The table lists effective hole mass, volume per atom and band gap for 9 crystals of space group Amm2 that contain chlorine. I calculated every value with rev-vdW-DF2, running VASP.

```
crystal     hole mass (mₑ)  volume per atom (Å³)  band gap (eV)
NaInBrCl               0.6                 29.19            1.9
KInBrCl                0.4                 31.30            1.6
Tl2ICl                 0.4                 35.49            1.5
In2BrCl                0.3                 30.78            1.1
In2ICl                 0.3                 33.68            1.0
Cr2I3Cl3               2.1                 29.74            0.9
Cr3AlCl4O4             1.0                 15.57            0.8
Co2BrCl5               5.5                 21.88            0.8
Co2I3Cl3               1.8                 26.75            0.5
```

The 4 crystals that contain indium have a mean effective hole mass of 0.4 mₑ, and the others one of 2.2 mₑ. Where the volume per atom is larger, the effective hole mass tends to be smaller. Against this, Tl2ICl has a larger volume per atom than In2BrCl (35.49 Å³ against 30.78 Å³), while its effective hole mass is larger: 0.4 mₑ against 0.3 mₑ.